The minimum direct gaps reported here for 18 crystals that contain lead are calculated values. I obtained them with HSEsol, as implemented in VASP, and list them in the table. The structures used here had been relaxed with PBEsol in advance. I obtained the mean atomic mass from the chemical formula alone, not from the calculations. Whether all of these crystals can be prepared is not addressed by calculations of this type, and several of them have so far been proposed only on paper.

```json
[
  {"crystal": "BaZr2PbO6 (Amm2)", "minimum direct gap (eV)": 4.608, "mean atomic mass (u)": 62.30},
  {"crystal": "TiSnPb2O6 (R3m)", "minimum direct gap (eV)": 4.287, "mean atomic mass (u)": 67.70},
  {"crystal": "PbSeO3 (P2_1/m)", "minimum direct gap (eV)": 3.959, "mean atomic mass (u)": 66.83},
  {"crystal": "HfPbO3 (P4mm)", "minimum direct gap (eV)": 3.622, "mean atomic mass (u)": 86.74},
  {"crystal": "ScPb2BiO6 (Fm-3m)", "minimum direct gap (eV)": 3.503, "mean atomic mass (u)": 76.43},
  {"crystal": "HfTi2Pb3O9 (P4mm)", "minimum direct gap (eV)": 3.210, "mean atomic mass (u)": 69.32},
  {"crystal": "CrPbO4 (Pnma)", "minimum direct gap (eV)": 2.826, "mean atomic mass (u)": 53.87},
  {"crystal": "Sr2ZrPbO6 (Amm2)", "minimum direct gap (eV)": 2.667, "mean atomic mass (u)": 56.97},
  {"crystal": "BePb2SeS2 (P3m1)", "minimum direct gap (eV)": 1.482, "mean atomic mass (u)": 94.42},
  {"crystal": "CdPb2SeS2 (P3m1)", "minimum direct gap (eV)": 1.018, "mean atomic mass (u)": 111.65},
  {"crystal": "HgPb2SeS2 (P3m1)", "minimum direct gap (eV)": 0.928, "mean atomic mass (u)": 126.35},
  {"crystal": "ZrCu2PbS4 (Pm)", "minimum direct gap (eV)": 0.908, "mean atomic mass (u)": 69.22},
  {"crystal": "SnPb4Te5 (I4/mmm)", "minimum direct gap (eV)": 0.693, "mean atomic mass (u)": 158.55},
  {"crystal": "Pb2SeS (R-3m)", "minimum direct gap (eV)": 0.633, "mean atomic mass (u)": 131.36},
  {"crystal": "ZrCu2PbTe4 (Pm)", "minimum direct gap (eV)": 0.406, "mean atomic mass (u)": 116.99},
  {"crystal": "SnPb5Se3S3 (Cm)", "minimum direct gap (eV)": 0.402, "mean atomic mass (u)": 123.98},
  {"crystal": "SnPb4Se5 (I4/mmm)", "minimum direct gap (eV)": 0.300, "mean atomic mass (u)": 134.24},
  {"crystal": "SnPb3Te4 (R3m)", "minimum direct gap (eV)": 0.223, "mean atomic mass (u)": 156.34}
]
```

At 4.608 eV, the minimum direct gap of BaZr2PbO6 is the largest in the table. The smallest minimum direct gap, 0.223 eV, belongs to SnPb3Te4. As a rule, though not without exception, a crystal with a higher mean atomic mass has a smaller minimum direct gap here. An exception is TiSnPb2O6: its mean atomic mass of 67.70 u is higher than that of CrPbO4 (53.87 u), but its minimum direct gap is larger, 4.287 eV compared with 2.826 eV. The crystals HfTi2Pb3O9 and ZrCu2PbS4 have nearly the same mean atomic mass, 69.32 u and 69.22 u, yet their minimum direct gaps differ clearly, 3.210 eV against 0.908 eV.